## Maximum zone-centre phonon frequency without LO shift and Debye temperature of crystals that contain bismuth

Using the unnamed code at the PBEsol level, we obtain the maximum zone-centre phonon frequency without LO shift and Debye temperature for 8 crystals that contain bismuth. The table below summarizes them.

```
crystal     structure  max. phonon at Γ, no LO shift (cm⁻¹)  elastic Debye temperature (K)
InAu3BiSb      P2_1/m                                 142.6                            131
In2AgBiSe2      I-4m2                                 185.9                            153
In2CuBiSe2      I-4m2                                 191.7                            166
GaIn3BiAs3       Amm2                                 209.4                            201
LaBiTeO2         I4mm                                 410.3                            246
Bi4AsIO4         C2/m                                 458.4                            245
NaHf2BiO6          R3                                 782.3                            398
Bi2SeO6          Ccce                                 825.0                            327
```

The Debye temperature and the maximum zone-centre phonon frequency without LO shift largely move together: where the Debye temperature is higher, the maximum zone-centre phonon frequency without LO shift is usually higher too. LaBiTeO2 and Bi4AsIO4 depart from the trend. With a Debye temperature of 246 K, LaBiTeO2 exceeds Bi4AsIO4 (245 K), yet the maximum zone-centre phonon frequency without LO shift of LaBiTeO2, 410.3 cm⁻¹, is lower than that of Bi4AsIO4, 458.4 cm⁻¹. A mean Debye temperature of 163 K characterizes the 4 crystals that contain indium, compared with 304 K for the others.